### Computed substitution energy and maximum gap near the Fermi level for a set of lead-doped crystals that contain phosphorus

Using Quantum ESPRESSO 7.5, we computed the substitution energy and maximum gap near the Fermi level of 6 lead-doped crystals that contain phosphorus at the PBE level. The results are listed in the table.

| crystal | crystal structure | defect | substitution energy (eV) | max. gap near the Fermi level (eV) |
|---|---|---|---|---|
| GaInP2 | P3m1 | Pb-doped, cell of 36 atoms | 1.46 | 0.33 |
| Ga6AsP5 | R3 | Pb-doped, cell of 24 atoms | 1.99 | 0.50 |
| AlInP2 | Cm | Pb-doped, cell of 32 atoms | 2.38 | 0.59 |
| Al2PN | P3m1 | Pb-doped, cell of 36 atoms | 1.85 | 0.60 |
| Al4AsP3 | Amm2 | Pb-doped, cell of 32 atoms | 2.38 | 0.81 |
| Al2GaInP4 | P-42m | Pb-doped, cell of 32 atoms | 1.74 | 0.85 |

The substitution energy and the maximum gap near the Fermi level vary largely independently of one another in the present data. The 3 crystals that contain gallium have a mean substitution energy of 1.73 eV, compared with 2.20 eV for the remaining crystals.